## Crystals that contain oxygen: volume per atom and density

Using the chgnet package and CHGNet 0.3.0+D3(BJ), we calculated the volume per atom and density of 17 crystals that contain oxygen, and the table that follows lists them for each crystal.

| crystal | structure | volume per atom (Å³) | density (g/cm³) |
|---|---|---|---|
| AuHO | Aem2 | 12.33 | 9.60 |
| SiGeO4 | P6_3 | 16.38 | 2.78 |
| WO3 | Cmcm | 16.08 | 5.98 |
| NaNO3 | R-3c | 12.44 | 2.27 |
| Sr2NiWO6 | I4/m | 12.52 | 6.81 |
| Ta2O5 | Cmcm | 14.22 | 7.37 |
| La4NiO8 | Cmmm | 13.58 | 6.98 |
| ZrHfO4 | I4_1/a | 11.30 | 8.17 |
| TaBiO4 | I4_1/amd | 15.78 | 7.96 |
| ZrHfW2O10 | P1 | 12.60 | 7.51 |
| HfSnO4 | Cmmm | 12.47 | 8.02 |
| Li2TaAsO6 | R3 | 10.28 | 5.91 |
| ScCuW2O8 | P2 | 11.64 | 7.18 |
| Cd2SnO4 | Pbam | 12.96 | 7.46 |
| Ta2ZnO6 | C2/m | 12.33 | 7.83 |
| NbAlO4 | P-4m2 | 10.02 | 5.08 |
| Ba2SnO4 | I4/mmm | 16.69 | 6.50 |

If you compare the volume per atom with the density, you will not find a consistent pattern in this table. The density of a crystal follows directly from two numbers: the mean atomic mass and the volume per atom. Their quotient, taken in u per Å³ and multiplied by 1.6605, is the density in g/cm³. NaNO3 and Sr2NiWO6 have nearly equal volumes per atom, 12.44 Å³ and 12.52 Å³, yet quite different densities, 2.27 g/cm³ and 6.81 g/cm³. The density is highest for AuHO, at 9.60 g/cm³, and lowest for NaNO3, at 2.27 g/cm³.